Calculated maximum instantaneous d-shell moment and Sommerfeld coefficient for crystals of three elements

We calculated maximum instantaneous d-shell moment and Sommerfeld coefficient for 10 crystals of three elements with PBEsol+DMFT, using w2dynamics, and put the results in the table below. The geometries come from an earlier relaxation with r2SCAN. The calculations assume a paramagnet at 600 K.

| crystal | structure | max. instantaneous moment of a d shell (μB) | Sommerfeld coefficient γ (mJ/(K²·mol of atoms)) |
|---|---|---|---|
| ZnCuS2 | P3m1 | 0.3 | 1.3 |
| Cu3SbS4 | Pmm2 | 0.4 | 1.0 |
| PtRhSi | half-Heusler | 1.2 | 0.8 |
| LaTiO3 | Pnma | 1.3 | 2.4 |
| TaRuGe | P-6m2 | 1.5 | 1.2 |
| TiWSi4 | P4/nmm | 1.6 | 1.0 |
| Zr3NbC4 | Cmmm | 1.6 | 0.5 |
| Ti3NbAl12 | Im-3m | 1.7 | 1.8 |
| VWC2 | P4/mmm | 1.8 | 1.5 |
| VW2Si6 | Fmmm | 1.8 | 0.8 |

There's no obvious trend connecting Sommerfeld coefficient with maximum instantaneous d-shell moment in these data. The largest Sommerfeld coefficient in the table belongs to LaTiO3, at 2.4 mJ/(K²·mol of atoms), and the smallest to Zr3NbC4, at 0.5 mJ/(K²·mol of atoms).